Below are the mean nearest-neighbour distance and Young's modulus for 15 crystals of four elements. All values are my own calculations, done with SevenNet-0 in SevenNet 0.13.0.

```
crystal,mean nearest-neighbour distance (Å),Young's modulus (GPa)
Si3GeN4O2 (P1),1.6909,192.36
Si2GeSnO8 (Pmmm),1.8482,318.56
Cd4SiSnO8 (F-43m),1.9665,94.28
LaLu5Al2O12 (Cm),1.9797,156.67
LaYAl2O6 (P4/mmm),2.0271,273.24
Fe2CoPdB2 (Cm),2.0869,179.30
SrHfRu2O6 (Fm-3m),2.1266,60.77
SrLa2SnO6 (P2_1/c),2.1960,103.72
RbTlSnF6 (P3m1),2.2293,21.38
CoNiSiGe (P2_1/m),2.3176,90.84
GaCdCuS3 (Cm),2.3379,59.29
Co2Pt2Si3Ge (Pm),2.3739,117.98
Ti3CoPd2Ge3 (Amm2),2.4919,92.85
CoCuAuSn (Pmmm),2.7022,49.12
Mg2Hg2Te3Se (Pm),2.7389,29.03
```

As a rule in this table, a higher Young's modulus goes together with a smaller mean nearest-neighbour distance. One pair that does not fit is Co2Pt2Si3Ge (Young's modulus 117.98 GPa, mean nearest-neighbour distance 2.3739 Å) and SrHfRu2O6 (Young's modulus 60.77 GPa, mean nearest-neighbour distance 2.1266 Å). The Young's modulus of Co2Pt2Si3Ge is higher, and still its mean nearest-neighbour distance is larger. Of all entries, Mg2Hg2Te3Se comes out with the largest mean nearest-neighbour distance (2.7389 Å). The smallest mean nearest-neighbour distance is that of Si3GeN4O2, at 1.6909 Å.

Whether every crystal here can actually be made is not something these calculations show. Some are only known on paper.